The table below lists the maximum shift of a host atom, defect formation energy, maximum gap near the Fermi level and outward shift of the neighbours of 6 point defects in crystals that contain arsenic. All values were calculated with LDA in the unnamed code.

```json
[
  {"crystal": "Al2AsP", "crystal structure": "R3m", "defect": "P vacancy, cell of 51 atoms", "max. shift of a host atom (Å)": 0.63, "defect formation energy (eV)": 4.21, "max. gap near the Fermi level (eV)": 0.89, "mean outward shift of neighbours (Å)": -0.22},
  {"crystal": "Al5GaAs3P2N", "crystal structure": "Cm", "defect": "As vacancy (site 1 of 3), cell of 35 atoms", "max. shift of a host atom (Å)": 0.50, "defect formation energy (eV)": 2.51, "max. gap near the Fermi level (eV)": 0.59, "mean outward shift of neighbours (Å)": -0.27},
  {"crystal": "Ga2In3As2P3", "crystal structure": "Imm2", "defect": "In vacancy (site 2 of 3), cell of 29 atoms", "max. shift of a host atom (Å)": 0.45, "defect formation energy (eV)": 3.51, "max. gap near the Fermi level (eV)": 0.29, "mean outward shift of neighbours (Å)": -0.39},
  {"crystal": "AlGaInAs3", "crystal structure": "Cm", "defect": "In-on-Al antisite (site 2 of 2), cell of 36 atoms", "max. shift of a host atom (Å)": 0.14, "defect formation energy (eV)": 0.64, "max. gap near the Fermi level (eV)": 0.50, "mean outward shift of neighbours (Å)": 0.13},
  {"crystal": "GaAlAs2", "crystal structure": "P-4m2", "defect": "As-on-Ga antisite, cell of 64 atoms", "max. shift of a host atom (Å)": 0.14, "defect formation energy (eV)": 2.03, "max. gap near the Fermi level (eV)": 0.30, "mean outward shift of neighbours (Å)": 0.14},
  {"crystal": "MgBe2As2", "crystal structure": "P-3m1", "defect": "Be vacancy, cell of 44 atoms", "max. shift of a host atom (Å)": 0.12, "defect formation energy (eV)": 1.06, "max. gap near the Fermi level (eV)": 0.28, "mean outward shift of neighbours (Å)": 0.02}
]
```

As a rough rule in this set, the larger the maximum shift of a host atom, the larger the maximum gap near the Fermi level, with some pairs breaking the pattern. Compare the In vacancy in Ga2In3As2P3 with the In-on-Al antisite in AlGaInAs3. The maximum shift of a host atom is 0.45 Å for the In vacancy in Ga2In3As2P3 and 0.14 Å for the In-on-Al antisite in AlGaInAs3, so the In vacancy in Ga2In3As2P3 has the larger maximum shift of a host atom. Even so, its maximum gap near the Fermi level is smaller: 0.29 eV against 0.50 eV. For the 3 entries that contain phosphorus, the maximum gap near the Fermi level averages 0.59 eV. For all other entries the average is 0.36 eV.

Only neutral defects are considered, and the energies assume atoms are exchanged with the pure elements.